**Table of mean nearest-neighbour distance and work function for films with (001) faces that contain silicon**

For 6 films with (001) faces that contain silicon I computed the mean nearest-neighbour distance and work function with PBE. The calculations were carried out in VASP, and the table summarizes the results.

```
crystal        crystal structure                    film  mean nearest-neighbour distance (Å)  work function (eV)
IrSi(001)                   Pnma                  12.6 Å                                2.406               4.784
NiSi(001)                      –  8 Å, Si at the surface                                2.283               4.511
ZrTiSi4(001)                   –  9 Å, Zr at the surface                                2.565               3.436
LaNiSi2(001)                Cmcm                   4.1 Å                                2.497               3.658
PtRuSiGe(001)               P2_1                   9.8 Å                                2.480               4.402
ZrSi(001)                   Cmcm                   5.7 Å                                2.562               3.791
```

- As a rule, though not without exception, a crystal with a larger work function has a smaller mean nearest-neighbour distance here.
- This does not hold for IrSi(001) and NiSi(001). Although IrSi(001) has the larger work function (4.784 eV against 4.511 eV), its mean nearest-neighbour distance (2.406 Å) is larger than that of NiSi(001) (2.283 Å).
- The calculated mean nearest-neighbour distance is smallest for NiSi(001), with 2.283 Å, and largest for ZrTiSi4(001), with 2.565 Å.